**Table of maximum atomic spin moment and minimum optical phonon frequency for crystals that contain oxygen**

For 7 crystals that contain oxygen I give here the maximum atomic spin moment and minimum optical phonon frequency. The values come from my own calculations with r2SCAN, run in the unnamed code.

```
crystal         structure  max. spin moment of an atom (μB)  min. optical phonon at Γ (cm⁻¹)
TiBiO3   cubic perovskite                             0.203                           -100.7
ZrVO4                  Pc                             0.843                            137.8
MoO2             P4_2/mnm                             1.364                            160.2
Mn2ZnO6             P-31m                             2.354                            147.7
Sr2MnO3              Immm                             3.167                            125.0
Mn3PO7                R3m                             3.259                            -90.3
Gd2O3               P-3m1                             6.837                            103.7
```

The highest minimum optical phonon frequency in the table belongs to MoO2 (160.2 cm⁻¹), the lowest to TiBiO3 (-100.7 cm⁻¹). The maximum atomic spin moment does not follow the minimum optical phonon frequency in any clear way here.

In the table of phonon frequencies, a negative value stands for an imaginary frequency. Where one appears, I take it to mean that the structure is not stable in this form.